## Computed minimum direct gap, elastic constant C12, transverse speed of sound and Young's modulus of selected elemental crystals

This table holds calculated minimum direct gap, elastic constant C12, transverse speed of sound and Young's modulus for 6 elemental crystals. The calculations were done in the unnamed code at the r2SCAN level.

```
crystal	structure	minimum direct gap (eV)	C12 (GPa)	transverse speed of sound (km/s)	Young's modulus (GPa)
C	I4/mmm	4.956	177.22	11.504	981.6
C	diamond	5.896	120.28	12.458	1171.3
C	P6_3/mmc	5.230	93.92	12.553	1182.4
Ge	diamond	0.363	43.96	3.218	130.6
Ge	P6_3/mmc	0.267	37.45	3.228	131.5
Te	P3_221	0.582	5.32	1.366	26.5
```

The order of the crystals by transverse speed of sound is the same as their order by Young's modulus, without a single exception.